**Crystals that contain sodium, density, formation energy and band gap**

This table lists the density, formation energy and band gap of 7 crystals that contain sodium, which I calculated with rev-vdW-DF2 in CP2K 2026.2.

```
crystal              density (g/cm³)  formation energy (eV/atom)  band gap (eV)
Na2PtF6 (P-3m1)                 5.11                      −2.069            2.3
CsNaPdI2Br4 (I-4m2)             4.53                      −1.128            0.0
NaInF4 (R-3m)                   4.49                      −2.632            3.9
Na2PdI2Br4 (I4/mmm)             4.18                      −0.966            0.0
NaBr (rock salt)                3.25                      −1.772            4.0
NaInCl4 (R-3m)                  3.17                      −1.361            1.5
NaF (rock salt)                 2.78                      −2.805            6.3
```

The formation energy and the band gap tend to run against each other: where the formation energy is higher, the band gap is mostly smaller. NaBr has a higher formation energy than Na2PtF6 (−1.772 eV/atom against −2.069 eV/atom), yet its band gap is larger (4.0 eV against 2.3 eV). I split the table into the 3 crystals that contain fluorine and the others. The mean band gap is 4.2 eV for the first group and 1.4 eV for the second.